**Minimum direct gaps of crystals of three elements**

The table lists the minimum direct gaps of 9 crystals of three elements, calculated with PBE in GPAW 26.7.0. The calculations do not produce the mean atomic mass. It follows from the formula.

| crystal | minimum direct gap (eV) | mean atomic mass (u) |
|---|---|---|
| SiCO4 (P-6m2) | 5.653 | 17.3 |
| B6P5N (P31m) | 1.261 | 19.5 |
| ZrSiO4 (R-3m) | 3.897 | 30.6 |
| CrFeO3 (R32) | 0.452 | 31.2 |
| ZrTi2O6 (Immm) | 1.530 | 31.4 |
| Na5Ag3O4 (I4/mmm) | 0.455 | 41.9 |
| AlI3O9 (P6_3) | 2.897 | 42.4 |
| TaBiO4 (Pbcn) | 3.111 | 75.7 |
| HfSnC2 (Cm) | 1.937 | 80.3 |

Knowing the mean atomic mass of a crystal in this table tells us little about its minimum direct gap.